## Films with (10-10) faces that contain ruthenium: density of states near the Fermi level and work function

For 13 films with (10-10) faces that contain ruthenium, density of states near the Fermi level and work function were calculated with VASP at the PBEsol level, and the results are collected below.

| crystal | crystal structure | film | DOS within 0.2 eV of the Fermi level (states/eV per atom) | work function (eV) |
|---|---|---|---|---|
| CuRu4(10-10) | – | 12 Å, Cu at the surface | 1.0 | 5.1 |
| Al2Ru(10-10) | CdI2 type | 9.9 Å | 0.6 | 4.3 |
| NiRuSi(10-10) | P-62m | 5.8 Å | 1.1 | 5.1 |
| Ni2RuSi6(10-10) | P-3m1 | 6.7 Å | 0.4 | 4.8 |
| TiNb3Al2Ru6(10-10) | P-3m1 | 7.5 Å | 0.7 | 4.1 |
| Co3IrRu2(10-10) | P-3m1 | 9.1 Å | 1.3 | 4.7 |
| ZrRu2(10-10) | P6_3/mmc | 8.9 Å | 1.4 | 4.0 |
| FeRu4(10-10) | – | 12 Å, Fe at the surface | 1.1 | 4.9 |
| Ru(10-10) | hcp | 14.0 Å | 1.2 | 4.9 |
| ZrRuP(10-10) | P-62m | 11.1 Å | 0.7 | 3.6 |
| PdRu(10-10) | – | 9 Å, Ru at the surface | 1.8 | 5.4 |
| Ru2B3(10-10) | P6_3/mmc | 10.0 Å | 0.3 | 5.1 |
| NiRu(10-10) | R-3m | 5.2 Å | 1.9 | 4.8 |

Among these crystals, NiRu(10-10) has the highest density of states near the Fermi level (1.9 states/eV per atom) and Ru2B3(10-10) the lowest (0.3 states/eV per atom). Across these crystals, work function does not follow density of states near the Fermi level in any obvious way.